None of the numbers below were measured. The mean nearest-neighbour distance and density of these 9 crystals that contain tin were calculated with GFN1-xTB in tblite. The mean atomic mass is not a calculated result. It follows directly from each crystal's formula.

```
crystal           mean atomic mass (u)  mean nearest-neighbour distance (Å)  density (g/cm³)
Mo6SnS8 (R-3)                    63.39                               2.5423             5.62
Ge2Sn (Imma)                     87.99                               2.5219             5.48
Ge5Sn3 (R3m)                     89.91                               2.5530             5.41
Si3Ge5Sn2 (C2)                   68.48                               2.4779             4.60
TaSi8SnC10 (R3m)                 32.22                               1.9382             4.56
Si2Ge3Sn (C222)                  65.46                               2.4797             4.45
Si4GeSn3 (Cmm2)                  67.64                               2.4823             4.37
Ti2MoSnS8 (C2/m)                 47.24                               2.3594             4.16
Si4Sn (C2)                       46.21                               2.4334             3.26
```

Here mean nearest-neighbour distance and mean atomic mass go hand in hand. Where the mean nearest-neighbour distance is larger, the mean atomic mass is usually higher too. Not every crystal fits. Mo6SnS8 has a mean nearest-neighbour distance of 2.5423 Å and Si3Ge5Sn2 one of 2.4779 Å, so the mean nearest-neighbour distance of Mo6SnS8 is larger. Yet the mean atomic mass of Mo6SnS8 is lower: 63.39 u against 68.48 u.